Computed formation energy and longitudinal speed of sound for a set of crystals that contain indium

This section reports the formation energy and longitudinal speed of sound of 15 crystals that contain indium. The values were calculated with UPET, using PET-MAD-S 1.6+D3(BJ). The column of mean atomic mass is given for reference and follows from the formula alone.

```
crystal	structure	mean atomic mass (u)	formation energy (eV/atom)	longitudinal speed of sound (km/s)
Al2Ga2InP5	Cm	46	-0.56	6.15
AlGa3In2P6	C2	54	-0.48	5.64
YInN2	R3m	58	-0.92	5.45
Sc2In2As3F3	C2	60	-1.88	3.87
LuScInN3	Imm2	63	-1.50	6.45
GaIn3P4	P-43m	67	-0.38	5.01
Lu2ScInN4	I-4m2	71	-1.67	6.24
Ga3In3Sb2N4	Cm	71	-0.08	4.37
In10SbAsP8	Pm	80	-0.33	4.47
In3AsP2	Imm2	80	-0.36	4.45
In3CuP2Te2	P-4m2	91	-0.34	4.05
In4Se3S	Pm	91	-0.67	3.22
AlGa2InSb4	P3m1	96	-0.19	3.98
Al3GaIn4Sb8	I-4m2	99	-0.20	3.86
Ga2InSb3	Imm2	103	-0.20	3.80
```

In general, the mean atomic mass is lower where the longitudinal speed of sound is higher. A counterexample is In10SbAsP8, whose longitudinal speed of sound (4.47 km/s) is higher than that of Sc2In2As3F3 (3.87 km/s) but whose mean atomic mass (80 u) is higher than the value for Sc2In2As3F3 (60 u). For LuScInN3 and AlGa3In2P6, the tendency is not followed either. LuScInN3 is found to have the higher longitudinal speed of sound of the two (6.45 km/s and 5.64 km/s, respectively), whereas the mean atomic mass calculated for LuScInN3 (63 u) is higher than that calculated for AlGa3In2P6 (54 u). The lowest longitudinal speed of sound was calculated for In4Se3S, 3.22 km/s, whereas LuScInN3 reaches the highest longitudinal speed of sound in the set, 6.45 km/s.